The unnamed code was used with PBEsol to calculate the maximum zone-centre phonon frequency without LO shift and elastic constant C11 of 6 crystals of space group P-6 that contain nitrogen. The table gives the results.

\begin{tabular}{lrr}
\hline
crystal & max. phonon at Γ, no LO shift (cm⁻¹) & C11 (GPa) \\
\hline
Zr3Si3N8 & 949.93 & 159.63 \\
Hf3Si3N8 & 959.28 & 213.21 \\
ZrTaVN3 & 723.17 & 477.49 \\
HfTaVN3 & 714.19 & 483.37 \\
TiTaVN3 & 713.31 & 507.65 \\
NbVN2 & 663.68 & 608.23 \\
\hline
\end{tabular}

The maximum zone-centre phonon frequency without LO shift tends to fall as the elastic constant C11 rises. It is mostly lower where the elastic constant C11 is higher. Check Hf3Si3N8 and Zr3Si3N8 for yourself. Hf3Si3N8 has the higher elastic constant C11 (213.21 GPa, against 159.63 GPa for Zr3Si3N8), yet its maximum zone-centre phonon frequency without LO shift (959.28 cm⁻¹) is higher than that of Zr3Si3N8 (949.93 cm⁻¹). 3 crystals in the table contain tantalum. Their mean elastic constant C11 is 489.50 GPa. The others average 327.02 GPa.